The following table gives density and volume per atom for 7 crystals with the hcp structure. These are calculated values, obtained with VASP at the PBE level.

| crystal | density (g/cm³) | volume per atom (Å³) |
|---|---|---|
| V | 6.1 | 13.88 |
| Rh | 12.1 | 14.09 |
| S | 3.1 | 17.07 |
| Nb | 8.2 | 18.72 |
| Ce | 8.6 | 27.08 |
| Dy | 8.1 | 33.43 |
| Yb | 7.0 | 41.00 |

Of the crystals listed, Yb has the largest volume per atom (41.00 Å³) and V the smallest (13.88 Å³). The density and the volume per atom do not appear to be related in any consistent way here.

Mean atomic mass in u, divided by volume per atom in Å³ and multiplied by 1.6605, gives the density in g/cm³. A similar density does not guarantee a similar volume per atom. Nb (8.2 g/cm³) and Dy (8.1 g/cm³) have volumes per atom of 18.72 Å³ and 33.43 Å³ respectively.